**Computed outward shift of the neighbours, maximum gap near the Fermi level and maximum atomic spin moment, point defects in crystals that contain silicon**

The table lists the outward shift of the neighbours, maximum gap near the Fermi level and maximum atomic spin moment of 13 point defects in crystals that contain silicon, calculated with PBE in VASP.

```
crystal    crystal structure                                      defect  mean outward shift of neighbours (Å)  max. gap near the Fermi level (eV)  max. spin moment of an atom (μB)
Si2GeN4                   Pm  Si vacancy (site 4 of 4), cell of 27 atoms                                  0.35                                2.32                             0.315
MgSiN2                Pna2_1                Mg vacancy, cell of 31 atoms                                  0.16                                3.43                             0.294
Si2N2O                Cmc2_1                Si vacancy, cell of 29 atoms                                  0.13                                4.18                             0.606
HfSi2SnO8              I-4m2                Sn vacancy, cell of 47 atoms                                  0.13                                2.56                             0.297
Mg4SiSnO8              F-43m                Mg vacancy, cell of 27 atoms                                  0.12                                2.46                             0.303
Mg2TiSiO6                 R3  Mg vacancy (site 2 of 2), cell of 39 atoms                                  0.10                                3.24                             0.167
SiSn3O8                 C2/m  Sn vacancy (site 1 of 2), cell of 35 atoms                                  0.08                                0.88                             0.547
Si4SnC5                I-4m2   C vacancy (site 1 of 3), cell of 49 atoms                                  0.00                                1.06                             0.115
SiO2                  P6_322                Si vacancy, cell of 35 atoms                                  0.00                                4.40                             0.767
SiGe5N8                  I-4  Ge vacancy (site 2 of 2), cell of 27 atoms                                 -0.02                                1.21                             0.489
Si3Ge3N8                  Pm   N vacancy (site 2 of 8), cell of 27 atoms                                 -0.06                                1.09                             0.133
Si4SN4O                   Cm   N vacancy (site 2 of 2), cell of 29 atoms                                 -0.09                                1.32                             0.165
SnSiO4                  P2_1                Si vacancy, cell of 23 atoms                                 -0.23                                0.91                             0.855
```

The maximum atomic spin moment does not follow the maximum gap near the Fermi level in any clear way here.